Calculated band gaps for crystals of three elements

The following table gives band gaps for 9 crystals of three elements, as calculated by VASP at the HSEsol level. Input structures: relaxed with PBEsol. The mean atomic mass is not a calculated result. It follows from the chemical formula.

| crystal | mean atomic mass (u) | band gap (eV) |
|---|---|---|
| Lu3Si2F (P-4m2) | 100.0 | 0.000 |
| Li2HF (C2/m) | 8.5 | 6.133 |
| Ga5BAs6 (P3m1) | 67.4 | 0.490 |
| CoHSe2 (Cmcm) | 54.5 | 0.000 |
| HfVSe4 (Pc) | 90.9 | 0.000 |
| Cd6Te5Se (Cm) | 116.0 | 1.335 |
| YAlO3 (P3m1) | 32.8 | 4.486 |
| MgP2O6 (P4_2/mnm) | 20.2 | 4.559 |
| AlIn2N3 (Immm) | 49.8 | 1.987 |

Mean atomic mass and band gap tend to move in opposite directions across the table. Cd6Te5Se and CoHSe2 do not follow this tendency. The mean atomic mass of Cd6Te5Se is higher (116.0 u vs. 54.5 u), yet its band gap is larger than that of CoHSe2 (1.335 eV vs. 0.000 eV). The 3 crystals that contain selenium have a mean band gap of 0.445 eV. For the others, the mean is 2.942 eV.